## Calculated values of electron affinity, ionisation energy and minimum direct gap for films with (100) faces

The electron affinity, ionisation energy and minimum direct gap of 13 films with (100) faces are listed in the table below. All values were calculated with LDA in SIESTA. The calculations were carried out on structures that had already been relaxed with PBEsol.

| crystal | crystal structure | film | electron affinity (eV) | ionisation energy (eV) | minimum direct gap (eV) |
|---|---|---|---|---|---|
| CsNa3O2(100) | C2/m | 6.7 Å | 1.15 | 2.3 | 1.2 |
| Mg3Zn2O5(100) | C2/m | 13.0 Å | 3.96 | 4.2 | 0.3 |
| Si3Ge2Sn(100) | Imm2 | 8.0 Å, H-capped | 3.61 | 4.5 | 0.9 |
| GeSn2C(100) | Pmn2_1 | 3.9 Å | 3.98 | 4.7 | 0.9 |
| YAgTe2(100) | P-42_1m | 3.5 Å | 4.29 | 5.0 | 0.8 |
| AlGaInAs3(100) | Imm2 | 10.3 Å | 4.38 | 5.1 | 1.0 |
| InAlN2(100) | Pna2_1 | 14.3 Å | 4.44 | 5.5 | 1.3 |
| ZnGeN2(100) | Pna2_1 | 13.6 Å | 4.47 | 5.6 | 1.1 |
| Li3SbO4(100) | I4/mmm | 6.2 Å | 4.63 | 6.0 | 1.4 |
| LiGaS2(100) | Pmn2_1 | 5.7 Å | 4.07 | 6.2 | 2.2 |
| ScInO3(100) | C2/m | 5.7 Å | 4.37 | 6.2 | 1.9 |
| CsHF2(100) | I4/mcm | 12.2 Å | 1.20 | 7.6 | 6.4 |
| NbGaO4(100) | C2/m | 11.9 Å | 4.78 | 7.9 | 3.3 |

Crystals with a higher ionisation energy tend to have a larger minimum direct gap as well. An exception to this tendency is provided by YAgTe2(100) and CsNa3O2(100): YAgTe2(100) has the higher ionisation energy of the two (5.0 eV against 2.3 eV), yet its minimum direct gap (0.8 eV) is smaller than that of CsNa3O2(100) (1.2 eV). The largest minimum direct gap in the table is found for CsHF2(100) (6.4 eV), and the smallest minimum direct gap for Mg3Zn2O5(100) (0.3 eV).